### Calculated lattice parameter c, Fermi velocity and density of states near the Fermi level of crystals of the NiAs type

We calculated the lattice parameter c, Fermi velocity and density of states near the Fermi level of 8 crystals of the NiAs type with MS2, using GPAW, and collect the results in the table below.

| crystal | c (Å) | mean Fermi velocity (×10⁵ m/s) | DOS within 0.2 eV of the Fermi level (states/eV per atom) |
|---|---|---|---|
| NbS | 6.655 | 5.60 | 0.645 |
| MoP | 6.445 | 5.88 | 0.429 |
| GaP | 6.029 | 6.82 | 0.347 |
| SiGe | 5.866 | 12.00 | 0.330 |
| WC | 5.724 | 4.26 | 0.268 |
| PdTe | 5.626 | 5.92 | 0.499 |
| AuSn | 5.540 | 11.62 | 0.325 |
| BP | 5.007 | 10.88 | 0.235 |

With a lattice parameter c of 6.655 Å, NbS stands at the upper end of the range, while BP, at 5.007 Å, marks the lower end. A larger lattice parameter c is, for most of the crystals, accompanied by a higher density of states near the Fermi level. For GaP and PdTe the trend is reversed: GaP has the larger lattice parameter c of the two (6.029 Å against 5.626 Å), while its density of states near the Fermi level is lower (0.347 states/eV per atom against 0.499 states/eV per atom).